## Crystals of space group R-3m: elastic constant C12, volume per atom and minimum optical phonon frequency

For 13 crystals of space group R-3m, the elastic constant C12, volume per atom and minimum optical phonon frequency were calculated with PET-MAD-S 1.6 in UPET and are given in the table.

| crystal | C12 (GPa) | volume per atom (Å³) | min. optical phonon at Γ (cm⁻¹) |
|---|---|---|---|
| Pb6As3P | 35.88 | 33.247 | −70 |
| TaNb6N7 | 169.31 | 10.827 | −65 |
| ZnGeTe2 | 32.74 | 24.969 | −58 |
| GeSn4Te5 | 17.10 | 31.327 | −49 |
| AlCuTe2 | 43.43 | 22.666 | 53 |
| Y4GaSb | 45.68 | 30.123 | 63 |
| Ca4Li2ZnCd | 15.15 | 27.619 | 68 |
| Mg4GaSb | 24.36 | 24.008 | 73 |
| Hf3Ti4N7 | 135.08 | 10.444 | 74 |
| NaAgCl2 | 27.22 | 21.889 | 78 |
| Mo2P2O | 175.66 | 18.111 | 81 |
| Al4GaN5 | 112.26 | 8.466 | 131 |
| GaAlN2 | 137.27 | 8.781 | 136 |

The highest minimum optical phonon frequency in the table belongs to GaAlN2 (136 cm⁻¹), the lowest to Pb6As3P (−70 cm⁻¹). On the whole, as volume per atom rises, minimum optical phonon frequency falls, with some departures. Ca4Li2ZnCd and TaNb6N7 do not fit. The volume per atom is larger for Ca4Li2ZnCd (27.619 Å³ against 10.827 Å³), while the minimum optical phonon frequency of Ca4Li2ZnCd is higher (68 cm⁻¹ against −65 cm⁻¹). Mean minimum optical phonon frequency: 101 cm⁻¹ for the 4 crystals that contain gallium, 12 cm⁻¹ for the rest. In the table, a negative phonon frequency stands for an imaginary one, and any imaginary frequency means the structure is unstable as given.